# Calculated mean nearest-neighbour distance and band gap of films that contain phosphorus

This table holds calculated mean nearest-neighbour distance and band gap for 6 films that contain phosphorus. I ran the calculations in SIESTA at the RPBE level.

| crystal | crystal structure | film | mean nearest-neighbour distance (Å) | band gap (eV) |
|---|---|---|---|---|
| In3AsP2(010) | Imm2 | 19.2 Å | 2.6242 | 0.6 |
| Ga3SbP2(010) | Imm2 | 6.1 Å | 2.4701 | 0.0 |
| GaAlP2(11-20) | R3m | 7.8 Å | 2.3796 | 1.5 |
| InBP2(11-20) | R3m | 7.4 Å | 2.1229 | 0.7 |
| Al2PN(11-20) | R3m | 5.2 Å | 1.9957 | 0.8 |
| ZnP2O6(001) | C2/c | 7.1 Å | 1.5970 | 2.0 |

The band gap of ZnP2O6(001), 2.0 eV, is the largest in the table, and that of Ga3SbP2(010), 0.0 eV, is the smallest. As a rule, the band gap falls as the mean nearest-neighbour distance rises in this table, though not in every case. I note In3AsP2(010) and Ga3SbP2(010) as one departure from the rule. The mean nearest-neighbour distance of In3AsP2(010) (2.6242 Å) is larger than that of Ga3SbP2(010) (2.4701 Å), and still its band gap, 0.6 eV, is larger than 0.0 eV.